### A table of crystals of two elements with their densities of states near the Fermi level

The values in the table were not taken from experiment but calculated with WC in FLEUR: they gave the densities of states near the Fermi level of 15 crystals of two elements. The calculations started from structures that had been relaxed with r2SCAN. Only the mean atomic mass was independent of the calculations, being fixed by the formula of each crystal.

| crystal | mean atomic mass (u) | DOS within 0.2 eV of the Fermi level (states/eV per atom) |
|---|---|---|
| Al3Ni5 (Cmmm) | 47 | 0.49 |
| AlCu3 (Fm-3m) | 54 | 0.27 |
| Al2In (CdI2 type) | 56 | 0.43 |
| MnCu3 (Cu3Au type) | 61 | 0.72 |
| Ni4Mo (I4/m) | 66 | 1.04 |
| Al3Ir (P6_3/mmc) | 68 | 0.24 |
| LuCu5 (P6/mmm) | 82 | 0.51 |
| GaSb (P4/mmm) | 96 | 0.53 |
| In2Cu (CdI2 type) | 98 | 0.36 |
| TiPd7 (Fm-3m) | 99 | 1.12 |
| InAg (CsCl type) | 111 | 0.39 |
| CaHg (CsCl type) | 120 | 0.61 |
| TiAu (P4/nmm) | 122 | 0.54 |
| RuRe3 (P2_1/m) | 165 | 0.88 |
| InAu2 (P6_3/mmc) | 170 | 0.27 |

The density of states near the Fermi level was highest for TiPd7 and lowest for Al3Ir, with values of 1.12 states/eV per atom and 0.24 states/eV per atom. In this table, the density of states near the Fermi level and the mean atomic mass showed no clear relation to each other.